**Crystals that contain selenium: calculated maximum zone-centre phonon frequency without LO shift, Poisson's ratio and density**

The maximum zone-centre phonon frequency without LO shift, Poisson's ratio and density given here for 11 crystals that contain selenium were obtained by calculation, with Stillinger-Weber as the method and LAMMPS 22 Jul 2025 as the code.

```
crystal      structure  max. phonon at Γ, no LO shift (cm⁻¹)  Poisson's ratio  density (g/cm³)
ZnCd3TeSe3        P3m1                                 297.6            0.273             5.71
Zn4HgTeSe4        Imm2                                 324.8            0.320             6.03
ZnHg7Te5Se3        R3m                                 265.8            0.344             7.89
Zn7HgTe7Se          Pm                                 296.4            0.331             6.00
Zn4CdSe4S          R3m                                 429.6            0.300             5.18
Zn3HgSe2S2          Cm                                 433.7            0.325             5.68
Hg4TeSe3            Cm                                 211.4            0.342             8.22
Zn5CdSe2S4        P3m1                                 455.4            0.317             4.65
Zn4CdTeSe4         R3m                                 325.9            0.314             5.48
Zn5Te4Se            Cm                                 304.9            0.324             5.60
Zn3Te2Se          P3m1                                 314.6            0.321             5.55
```

- Across the table, crystals with a higher Poisson's ratio mostly have a higher density as well, although the link is not strict.
- The comparison between Zn3HgSe2S2 and Zn4HgTeSe4 departs from this pattern, since Zn3HgSe2S2 has the higher Poisson's ratio, 0.325 against 0.320, while its density is lower, 5.68 g/cm³ against 6.03 g/cm³.
- For the 4 entries that contain cadmium, the Poisson's ratio averages 0.301, compared with 0.330 for all other entries.